## Computed degrees of spin polarisation near the Fermi level for crystals that contain iron

For 10 crystals that contain iron, the degrees of spin polarisation near the Fermi level were calculated with PBEsol using GPAW with local orbitals and are given below. Mean atomic masses follow from the composition and are not outputs of the calculations.

| crystal | degree of spin polarisation (%) | mean atomic mass (u) |
|---|---|---|
| BeFeCo2 (P4/mmm) | 7.72 | 45.68 |
| LiFeAs (P4/nmm) | 35.61 | 45.90 |
| LiFeSe2 (P6_3mc) | 96.54 | 55.18 |
| Fe5Co3 (Im-3m) | 46.01 | 57.00 |
| FeCo (Cmmm) | 61.61 | 57.39 |
| BiFeO3 (R3c) | 65.18 | 62.56 |
| SrZrFe4Ge4 (C2/m) | 4.62 | 69.27 |
| Fe3Sn (Fm-3m) | 32.43 | 71.56 |
| Fe3Cu3Sb2 (P-4m2) | 50.30 | 75.21 |
| Fe2SbTe (P-6m2) | 22.58 | 90.26 |

With 96.54 %, LiFeSe2 shows the highest degree of spin polarisation near the Fermi level. SrZrFe4Ge4 shows the lowest, with 4.62 %. No consistent trend connects the degree of spin polarisation near the Fermi level with the mean atomic mass here.